Calculated formation energy, mean nearest-neighbour distance and band gap of crystals of space group Cc

Listed here are formation energy, mean nearest-neighbour distance and band gap for 11 crystals of space group Cc. They were obtained from calculations with Quantum ESPRESSO at the PBEsol level.

```
crystal    formation energy (eV/atom)  mean nearest-neighbour distance (Å)  band gap (eV)
Si2Ge3Sn                        0.038                               2.4298            0.4
TiAl2WSn2                      −0.016                               2.6991            0.0
LiAgCS3                        −0.209                               1.9561            1.0
GeCN2O                         −0.298                               1.5043            4.1
GaAuO3                         −0.879                               1.9464            1.3
Li2GeS3                        −0.916                               2.2573            2.5
TaNbP2                         −1.070                               2.5138            0.0
TiMoN2                         −1.213                               2.1285            0.0
HfSi2N4                        −1.271                               1.7621            1.9
BaSeS                          −1.426                               2.5782            0.9
TiSiN2O                        −1.793                               1.7105            2.5
```

Crystals with a larger mean nearest-neighbour distance tend to have a smaller band gap, though not in every case. The tendency does not hold for BaSeS compared with TiMoN2. With a larger mean nearest-neighbour distance (2.5782 Å, against 2.1285 Å for TiMoN2), BaSeS has a larger band gap, 0.9 eV against 0.0 eV. A further exception is Li2GeS3. Its mean nearest-neighbour distance is larger than that of GaAuO3 (2.2573 Å against 1.9464 Å), yet its band gap is larger (2.5 eV against 1.3 eV). Whether each of these crystals can be synthesised is not shown by calculations of this kind, and some are known only on paper.